# Values of band gap, mean nearest-neighbour distance and surface energy in films that contain gallium

The table lists the band gap, mean nearest-neighbour distance and surface energy of 8 films that contain gallium, calculated with PBEsol in the unnamed plane-wave code.

```
crystal             crystal structure    film  band gap (eV)  mean nearest-neighbour distance (Å)  surface energy (J/m²)
Al2Ga3InSb6(010)                   Cm   6.6 Å            0.0                                 2.67                   0.60
ZnGaCuIr(100)                   I-4m2   5.7 Å            0.0                                 2.55                   1.72
GaBi(110)                 zinc blende  13.4 Å            0.0                                 2.73                   0.42
Li3AlGa2Se3S3(010)                 Cm  16.5 Å            1.0                                 2.41                   0.39
Sc4AlGaN6(010)                   C2/m   9.2 Å            1.1                                 2.05                   2.67
GaInS2(100)                    Pmn2_1   3.8 Å            1.2                                 2.39                   0.27
Ga2InP3(10-10)                 P6_3mc   3.4 Å            1.9                                 2.32                   0.55
AlGa2N3(100)                     Imm2   9.5 Å            2.0                                 1.87                   2.11
```

A larger band gap mostly goes with a smaller mean nearest-neighbour distance. Compare GaInS2(100) and Sc4AlGaN6(010): band gap 1.2 eV and 1.1 eV, mean nearest-neighbour distance 2.39 Å and 2.05 Å. Despite the larger band gap, GaInS2(100) has the larger mean nearest-neighbour distance.